**Calculated electron affinity and minimum direct gap of films that contain nitrogen**

The electron affinity and minimum direct gap shown below were not measured but calculated, with PBE0@PBE in GPAW, for 7 films that contain nitrogen. The geometry of each crystal was taken from a previous relaxation, which used PBE as its method.

```
crystal         crystal structure                   film  electron affinity (eV)  minimum direct gap (eV)
Ge2SnN4(010)               P2_1/m                  8.1 Å                     5.1                     1.82
Ge3N4(0001)                     –  8 Å, N at the surface                     4.6                     2.58
GaIn2N3(100)               Cmc2_1                 10.4 Å                     4.3                     1.93
AlGa5N6(10-10)               P31m                  4.8 Å                     3.5                     3.25
BN(110)               zinc blende                  9.0 Å                     3.5                     4.94
AlB2N3(100)                 I-4m2                  5.4 Å                     2.8                     5.03
AlN(10-10)               wurtzite                  5.4 Å                     2.5                     4.56
```

If we sort the table by electron affinity, Ge2SnN4(010) comes out on top with 5.1 eV, and AlN(10-10) sits at the bottom with 2.5 eV. There is a clear inverse trend between the minimum direct gap and the electron affinity. On the whole, the crystals with a larger minimum direct gap show a smaller electron affinity. Not every pair follows the trend, however. Ge3N4(0001) has a larger minimum direct gap than GaIn2N3(100), with 2.58 eV compared with 1.93 eV, but its electron affinity of 4.6 eV is larger than the 4.3 eV of GaIn2N3(100). Among the crystals listed, 3 contain aluminium. Their electron affinity averages 2.9 eV, compared with 4.4 eV for the others.